## Table of maximum atomic spin moment and density of states near the Fermi level: point defects in crystals that contain iron

Calculations with r2SCAN in VASP give the maximum atomic spin moment and density of states near the Fermi level of the 14 point defects in crystals that contain iron collected in the table. All structures had first been relaxed with PBEsol, and the calculations were then done on them.

| crystal | crystal structure | defect | max. spin moment of an atom (μB) | DOS within 0.4 eV of the Fermi level (states/eV per atom) |
|---|---|---|---|---|
| SrFeO2 | P4/mmm | Bi-doped, cell of 32 atoms | 3.53 | 0.245 |
| FeNiPt2 | P4/mmm | 25% Co | 3.39 | 0.624 |
| VFeRu2 | Heusler | 25% Ta | 3.33 | 0.500 |
| Fe3Ni13 | P-6m2 | Au-doped, cell of 48 atoms | 3.12 | 0.768 |
| FeCo3Ni3Pt | Pmm2 | 16.7% Ir | 3.04 | 0.925 |
| FeCo | CsCl type | Rh-doped, cell of 32 atoms | 3.00 | 0.458 |
| Fe2CoNi | P4/mmm | 25% Ga | 2.77 | 0.730 |
| RbFe2Bi2 | I4/mmm | 25% Sb | 2.65 | 0.450 |
| Fe | bcc | Sb-doped, cell of 32 atoms | 2.65 | 0.678 |
| Fe5SiB2 | I4/mcm | Ga-doped, cell of 32 atoms | 2.49 | 0.546 |
| ZrFe4P2 | P4_2/mnm | O-doped, cell of 28 atoms | 2.26 | 0.725 |
| TaFe2 | cubic Laves | V-doped, cell of 24 atoms | 2.10 | 0.872 |
| AlFe2B2 | Cmmm | 25% C | 1.60 | 0.271 |
| FeAg3C6N6 | P-31m | P-doped, cell of 32 atoms | 0.89 | 0.138 |

No crystal in the table exceeds Bi-doped SrFeO2 in maximum atomic spin moment, which reaches 3.53 μB there, and none falls below P-doped FeAg3C6N6, at 0.89 μB. The density of states near the Fermi level and the maximum atomic spin moment of these crystals do not appear to be related in any clear way.